Here we collect calculated values of the volume per atom and density for 19 crystals that contain palladium. Every value comes from EAM calculations run in LAMMPS.

```
crystal     structure  volume per atom (Å³)  density (g/cm³)
FeCo3Ni3Pd       P4mm                 11.64            9.183
Fe6CoPd          Amm2                 11.94            8.702
Ni3Pd            Pmmm                 12.04            9.742
Fe2CoPd        P4/mmm                 12.37            9.296
Fe9Pd2Pt       P4/mmm                 12.43           10.140
FeCoPd           Pmm2                 12.69            9.649
Ni2PdPt          P4mm                 12.79           13.598
NiPd             Pmmn                 13.15           10.429
Co3Ni2Pd5        P3m1                 13.17           10.421
CoPd             R-3m                 13.21           10.392
Ni3Pd2Pt3        Pmmm                 13.30           15.206
CoNiPd4        P4/nmm                 13.70           10.973
Pd2Pt            Immm                 14.63           15.429
Pd2Pt3           C2/m                 14.79           17.919
AuPd3Pt          Pmmn                 15.15           15.591
Pd4W             I4/m                 15.55           13.017
AgAuPd2       Heusler                 16.01           13.424
Ag2Pd            Immm                 16.10           11.078
Ta6PdPt        P4/mmm                 17.85           16.130
```

Of the crystals listed, Pd2Pt3 has the highest density (17.919 g/cm³) and Fe6CoPd the lowest (8.702 g/cm³). As a general trend, a crystal with a larger volume per atom tends to have a higher density too.

One case running against this is Ag2Pd, whose volume per atom (16.10 Å³) exceeds that of Pd2Pt (14.63 Å³) while its density (11.078 g/cm³) is lower than that of Pd2Pt (15.429 g/cm³). The tendency fails too for CoNiPd4 relative to Ni2PdPt. The volume per atom of CoNiPd4 is larger (13.70 Å³ and 12.79 Å³ respectively), but its density is lower (10.973 g/cm³ and 13.598 g/cm³ respectively). Recall that density equals mean atomic mass over volume per atom. For a mass in u and a volume in Å³, the factor 1.6605 converts the result to g/cm³. Averaged over the 7 crystals that contain platinum, the density is 14.859 g/cm³. For the remaining crystals it is 10.525 g/cm³.